Calculated values of density of states near the Fermi level, work function, mean nearest-neighbour distance and surface energy for films with (100) faces

For 13 films with (100) faces I calculated the density of states near the Fermi level, work function, mean nearest-neighbour distance and surface energy with PBE, running the calculations in Quantum ESPRESSO 7.5. The results are in the table that follows.

| crystal | crystal structure | film | DOS within 0.2 eV of the Fermi level (states/eV per atom) | work function (eV) | mean nearest-neighbour distance (Å) | surface energy (J/m²) |
|---|---|---|---|---|---|---|
| PdPtSiGe(100) | Pmn2_1 | 3.6 Å | 0.550 | 4.776 | 2.4414 | 0.90 |
| Au3Bi(100) | Pmmn | 9.3 Å | 0.377 | 4.629 | 2.8422 | 0.65 |
| Pd2SiGe(100) | Pmn2_1 | 8.7 Å | 0.412 | 4.570 | 2.4503 | 1.18 |
| Ti5C2N3(100) | C2/m | 4.4 Å | 0.765 | 4.428 | 1.9513 | 4.03 |
| RbRuMoAs2(100) | I-4m2 | 3.9 Å | 1.000 | 4.072 | 2.6809 | 0.98 |
| Ti3Nb(100) | I4/mmm | 8.0 Å | 1.954 | 4.045 | 2.7295 | 1.71 |
| KIn4(100) | I4/mmm | 7.4 Å | 0.621 | 3.523 | 3.1729 | 0.40 |
| CaMnSi(100) | P4/nmm | 7.9 Å | 0.582 | 3.303 | 2.5457 | 1.15 |
| BaCuRuAs2(100) | I-4m2 | 6.2 Å | 0.429 | 3.193 | 2.5581 | 0.69 |
| Hf4ZnSi(100) | I422 | 13.2 Å | 0.903 | 3.093 | 2.7251 | 2.16 |
| Ti2NbN3(100) | C2/m | 19.4 Å | 0.443 | 2.961 | 2.0989 | 1.18 |
| La2Sb(100) | I4/mmm | 9.3 Å | 1.416 | 2.817 | 3.2748 | 0.78 |
| Hf3TiNb2N6(100) | C2/m | 6.7 Å | 0.418 | 2.478 | 2.1561 | 1.37 |

As far as this table goes, the work function does not follow the density of states near the Fermi level in any recognisable way.